## Calculated shear modulus, longitudinal speed of sound, volume per atom and minimum optical phonon frequency, crystals of space group Pmm2

For 11 crystals of space group Pmm2 I ran PET-OMat-S calculations in UPET. The table gives the resulting shear modulus, longitudinal speed of sound, volume per atom and minimum optical phonon frequency.

```
crystal      shear modulus (GPa)  longitudinal speed of sound (km/s)  volume per atom (Å³)  min. optical phonon at Γ (cm⁻¹)
Si3Sn4C                     31.6                                 4.7                24.679                            38.23
Ti2NbMoSi4                  52.0                                 6.3                15.328                            95.24
Cu5AgSn2                    29.3                                 3.9                15.350                            63.52
In4BiSbP2                   19.6                                 3.5                32.060                            32.29
LuHfNbAl                    22.6                                 3.6                21.066                            60.21
AlCu6Bi                     28.3                                 3.9                14.377                            63.72
TiAlAg6                     26.8                                 3.9                17.189                            58.03
MnFe2Ni5Pt4                 94.8                                 4.7                12.759                            75.80
TiNi3Ru3W                  116.1                                 5.9                13.103                           114.51
AgIrWMo                    100.2                                 4.9                15.613                            85.83
RuMoSiGe                    61.0                                 5.7                14.051                            50.02
```

Where the longitudinal speed of sound is higher, the shear modulus is mostly higher as well. Compare Ti2NbMoSi4 and AgIrWMo. The longitudinal speed of sound of Ti2NbMoSi4 is higher (6.3 km/s against 4.9 km/s), but its shear modulus, 52.0 GPa, is lower than that of AgIrWMo, 100.2 GPa. The shear modulus is highest for TiNi3Ru3W, with 116.1 GPa, and lowest for In4BiSbP2, with 19.6 GPa.